## Table of Poisson's ratio and elastic constant C12 for crystals that contain gallium

The table lists the Poisson's ratio and elastic constant C12 of 10 crystals that contain gallium, calculated with MACE-MPA-0 in MACE. The column for mean atomic mass is derived from the formula alone.

```
crystal      structure  mean atomic mass (u)  Poisson's ratio  C12 (GPa)
MnGaNi2        Heusler                 60.51             0.37      155.1
GaAuS2            R-3m                 82.70             0.35       43.3
MgGa4CdO8          R3m                 38.83             0.34      122.3
AlGaTlP3          P3m1                 65.67             0.33       54.5
LaAl2Ga5O12         R3                 36.67             0.32      158.7
ScAl2GaN4        P-42m                 28.08             0.29      142.2
Ga2AsP            R-3m                 61.34             0.29       52.9
GaBO3             R-3c                 25.71             0.27      145.1
GaBPN             P3m1                 31.38             0.26       68.7
Mn4AlGaC2        P-6m2                 42.56             0.22       63.9
```

Mean atomic mass and elastic constant C12 mostly move in opposite directions here. Compare MnGaNi2 and GaBPN: the mean atomic mass is 60.51 u against 31.38 u, the elastic constant C12 155.1 GPa against 68.7 GPa, so MnGaNi2 combines a higher mean atomic mass with an elastic constant C12 that is higher. The highest elastic constant C12 belongs to LaAl2Ga5O12, the lowest to GaAuS2. MnGaNi2 and Ga2AsP have nearly the same mean atomic mass (60.51 u and 61.34 u) but clearly different elastic constant C12: 155.1 GPa against 52.9 GPa. The elastic constant C12 averages 58.7 GPa over the 3 crystals that contain phosphorus and 118.7 GPa over all others. These results do not establish that each crystal can be made, and some of them exist only on paper.